This table contains calculated substitution energy and density of states near the Fermi level for 8 point defects in crystals that contain niobium. Method: r2SCAN. Code: GPAW.

| crystal | crystal structure | defect | substitution energy (eV) | DOS within 0.4 eV of the Fermi level (states/eV per atom) |
|---|---|---|---|---|
| Ta3NbC4 | P-6m2 | Cl-doped, cell of 32 atoms | 3.06 | 0.36 |
| HfNbC2 | P-6m2 | Si-doped, cell of 36 atoms | 1.78 | 0.36 |
| TaNbC2 | R-3m | B-doped, cell of 28 atoms | 0.06 | 0.32 |
| TaNbC | P3m1 | W-doped, cell of 27 atoms | 0.76 | 0.32 |
| NbSi2 | P6_422 | Ta-doped, cell of 27 atoms | 0.24 | 0.30 |
| Nb3B2 | P4/mbm | C-doped, cell of 30 atoms | 0.93 | 0.28 |
| NbSiC2 | P3m1 | N-doped, cell of 36 atoms | -1.19 | 0.16 |
| TaNbVN3 | R3 | Bi-doped, cell of 24 atoms | 7.46 | 0.15 |

No trend linking density of states near the Fermi level to substitution energy is evident in the data. The defects are neutral. Their energies refer to atoms exchanged with the pure elements.